The density of states near the Fermi level and net spin moment per atom in this table belong to 8 crystals of three elements and result from calculations with LDA in GPAW. The structures come from an earlier relaxation with r2SCAN, not with the method used here.

| crystal | structure | DOS within 0.2 eV of the Fermi level (states/eV per atom) | net moment per atom (μB) |
|---|---|---|---|
| Mn4In5Ni | P4/mmm | 0.779 | 1.3 |
| Cr3NiSb4 | P-3m1 | 0.755 | 1.1 |
| CdCoO2 | P4/mmm | 1.204 | 0.8 |
| Mn6AlNi | Pm-3 | 1.869 | 1.8 |
| MnGa4Ir3 | Im-3m | 0.560 | 0.1 |
| Cr3NiBi4 | P-3m1 | 0.561 | 1.3 |
| Co2ReGe | Heusler | 1.973 | 0.4 |
| Mn4Ga5Ni | P4/mmm | 0.521 | 1.0 |

Of all entries, Mn6AlNi shows the largest net spin moment per atom (1.8 μB) and MnGa4Ir3 the smallest (0.1 μB). In this table the density of states near the Fermi level does not follow the net spin moment per atom in any clear way.